# Crystals of space group P-4m2 and their calculated density and volume per atom

This table gives the density and volume per atom of 14 crystals of space group P-4m2 as calculated with PBE in VASP. No calculation enters the mean atomic mass, which follows from the composition given by each formula.

```
crystal   density (g/cm³)  mean atomic mass (u)  volume per atom (Å³)
Ga3BSb2             5.532                    77                 23.19
Sb2Se3              5.983                    96                 26.67
ScAl2As3            4.737                    54                 18.91
Sn2SeS3             5.093                    69                 22.42
Ga2SnSe3            5.428                    83                 25.24
Ga3InAs4            5.121                    78                 25.28
Be4Se3              3.901                    39                 16.60
Be3Sb2              4.714                    54                 19.06
Na3LaN2             3.324                    39                 19.64
Ga2P                4.693                    57                 20.10
Ga4PN3              5.320                    44                 13.73
MgSc2Br             3.048                    49                 26.44
CaLi2O2             1.913                    17                 14.92
AlAs2               4.661                    59                 21.00
```

As a rule, where the volume per atom is larger, the mean atomic mass is higher too. The volume per atom of MgSc2Br is larger than that of Sn2SeS3, 26.44 Å³ compared with 22.42 Å³, and still its mean atomic mass is lower: 49 u for MgSc2Br, 69 u for Sn2SeS3. Of all crystals in the table, Sb2Se3 has the largest volume per atom, at 26.67 Å³, and Ga4PN3 the smallest, at 13.73 Å³.